**Minimum direct gap, density and volume per atom of crystals of space group I-42d**

For 7 crystals of space group I-42d, the minimum direct gap, density and volume per atom were calculated with r2SCAN+D3(BJ)-ATM in the unnamed code and are given in the table.

```
crystal  minimum direct gap (eV)  density (g/cm³)  volume per atom (Å³)
CO2                        8.971              3.2                 7.521
CuBSe2                     1.693              5.8                16.712
GaCuSe2                    0.622              5.6                21.549
GaCuTe2                    0.792              6.0                26.950
AlCuTe2                    1.731              5.3                27.026
InCuTe2                    0.478              6.0                29.896
LiInTe2                    1.962              4.8                32.707
```

As a rule, a higher density goes with a smaller minimum direct gap, though not in every case. Compare CuBSe2 with GaCuSe2: density 5.8 g/cm³ against 5.6 g/cm³, minimum direct gap 1.693 eV against 0.622 eV. The density of CuBSe2 is higher, yet its minimum direct gap is larger.